We calculate the volume per atom and band gap of 6 crystals that contain sulfur. We use r2SCAN and run the calculations in the unnamed plane-wave code. The table below shows the results. We list the mean atomic mass for comparison. It comes from the formula, not from the calculations.

| crystal | structure | mean atomic mass (u) | volume per atom (Å³) | band gap (eV) |
|---|---|---|---|---|
| NbPS4 | I-4 | 42.02 | 25.840 | 0.000 |
| Al4CdAs4S | R3m | 55.21 | 23.268 | 1.961 |
| AlGa2Cu3S6 | C2/m | 45.79 | 19.005 | 1.043 |
| Sn2TeS3 | R-3m | 76.87 | 26.331 | 0.345 |
| MgHgS2 | Cm | 72.25 | 24.240 | 1.486 |
| Ti2CuS4 | spinel | 41.07 | 17.729 | 0.000 |

Ti2CuS4 shows the smallest volume per atom, 17.729 Å³. Sn2TeS3 shows the largest, 26.331 Å³. The mean atomic mass and the volume per atom tend to rise together. A higher mean atomic mass usually goes with a larger volume per atom. NbPS4 has a mean atomic mass of 42.02 u and a volume per atom of 25.840 Å³. Al4CdAs4S has a higher mean atomic mass, 55.21 u. Its volume per atom, 23.268 Å³, is nonetheless smaller. This pair goes against the trend.